Take 11 crystals that contain carbon. Their bulk modulus, formation energy and shear modulus, as listed below, were obtained from PET-MAD-S 1.6 calculations in UPET 0.3.1.

\begin{tabular}{lrrr}
\hline
crystal & bulk modulus (GPa) & formation energy (eV/atom) & shear modulus (GPa) \\
\hline
Hf6CN5 (P-3m1) & 225.65 & -1.80 & 140.49 \\
Ti4C3N (Pm-3m) & 255.11 & -1.31 & 182.01 \\
Zr3TaC4 (Pm-3m) & 218.34 & -0.97 & 157.11 \\
TaNbCN (Cm) & 255.54 & -0.92 & 159.91 \\
TaV3C4 (Pm-3m) & 248.37 & -0.60 & 149.22 \\
TaAlC2 (R-3m) & 252.33 & -0.27 & 171.01 \\
ZrWC (Pm) & 217.44 & 0.05 & 111.93 \\
Si14GeC (P-42m) & 95.73 & 0.08 & 63.04 \\
WSiC2 (Pm) & 235.73 & 0.24 & 90.43 \\
Si8GeC7 (Pm) & 166.75 & 0.39 & 110.86 \\
GeSn5C4 (R3m) & 106.09 & 0.72 & 53.99 \\
\hline
\end{tabular}

GeSn5C4 has the highest formation energy here, 0.72 eV/atom. Hf6CN5 has the lowest, -1.80 eV/atom. Now compare the formation energy with the shear modulus. Crystals whose formation energy is higher mostly have a lower shear modulus. This is a tendency, not a strict rule. Compare TaAlC2 with Hf6CN5. The formation energy is -0.27 eV/atom for TaAlC2 and -1.80 eV/atom for Hf6CN5. The shear modulus is 171.01 GPa for TaAlC2 and 140.49 GPa for Hf6CN5. So here the trend breaks, since the shear modulus of TaAlC2 is higher. Likewise for Si8GeC7 compared with Si14GeC. The higher formation energy belongs to Si8GeC7, with 0.39 eV/atom against 0.08 eV/atom. Its shear modulus should then follow the tendency. Instead it is higher, with 110.86 GPa against 63.04 GPa for Si14GeC.